Results for crystals that contain oxygen, degree of spin polarisation near the Fermi level and net spin moment per atom

Below are the degree of spin polarisation near the Fermi level and net spin moment per atom for 15 crystals that contain oxygen, calculated with PBE+U as implemented in GPAW. The crystal structures were relaxed beforehand with PBEsol.

```
crystal    structure  degree of spin polarisation (%)  net moment per atom (μB)
CaFeSO        P6_3mc                            100.0                      1.00
Sr2VSbO6      P4/mmm                             77.9                      0.19
BaCoO3      P6_3/mmc                             97.4                      0.20
CaVPbO4         I4mm                             92.7                      0.14
SrFeCO2       P4/mmm                             33.9                      0.40
CdFeSO           R3m                             73.5                      0.99
Sr2FeCoO6      Fm-3m                             59.9                      0.63
BaCaCr2O6     P4/mmm                             90.2                      0.41
CdFePb2O4       Pmmm                             32.3                      0.49
Sr2VFeO6      P4/mmm                            100.0                      0.50
ScFe2BiO6       C2/m                             18.9                      0.95
MnFeSb2O6         R3                            100.0                      0.10
MnFeSO           R3m                             37.8                      2.17
SrMnCO2       P4/mmm                              2.7                      0.28
Ba2TaFeO6     P4/mmm                             46.9                      0.50
```

In this table the net spin moment per atom and the degree of spin polarisation near the Fermi level show no clear relation to each other. The 3 crystals that contain calcium have a mean degree of spin polarisation near the Fermi level of 94.3 %, against 56.8 % for the rest.